Point defects in crystals that contain silicon compared by distance to the site's neighbours, change in volume per atom and density of states near the Fermi level

The table lists the distance to the site's neighbours, change in volume per atom and density of states near the Fermi level of 15 point defects in crystals that contain silicon, calculated with PBEsol in VASP 6.6.1.

```
crystal,crystal structure,defect,mean distance to neighbours (Å),change in volume (%),DOS within 0.4 eV of the Fermi level (states/eV per atom)
Ni2MoSi3,R3m,"As-doped, cell of 24 atoms",2.33,1.292,0.50
Si8GeC3,P3m1,"S-doped, cell of 36 atoms",2.46,4.230,0.20
PdPt3Si4,Amm2,16.7% Co,2.39,-3.002,0.15
CoSi2,fluorite,"Ge-doped, cell of 24 atoms",2.33,0.887,0.35
Si2GeC,P-4m2,25% B,2.00,2.135,0.23
CoNi3Si8,Cmmm,"Li-doped, cell of 24 atoms",2.39,1.571,0.24
Si4GeSn3,P-43m,12.5% Ga,2.56,0.611,0.18
Nb5Si3,I4/mcm,"Al-doped, cell of 32 atoms",2.80,0.661,0.40
CaIn2Si2,P4mm,8.33% Pb,3.13,1.256,0.23
Zr2TiNiSi4,Pm,6.25% Ga,2.65,0.528,0.53
Pt2Si,I4/mmm,"Cu-doped, cell of 24 atoms",2.67,-0.438,0.28
Ta2WMoSi8,Cmm2,16.7% Nb,2.65,0.001,0.24
Ti2SiGe,P2/m,"Sb-doped, +1.5% biaxial strain in the (001) plane, cell of 24 atoms",2.89,1.593,0.66
Zr3Ti2Si3,P6_3/mcm,12.5% Hf,2.74,1.022,0.57
TiTa3Si8,C222,6.25% As,2.71,0.887,0.33
```

The change in volume per atom ranges from −3.002 % for PdPt3Si4 with 16.7% Co to 4.230 % for S-doped Si8GeC3. Across these entries, distance to the site's neighbours and change in volume per atom vary without a clear connection.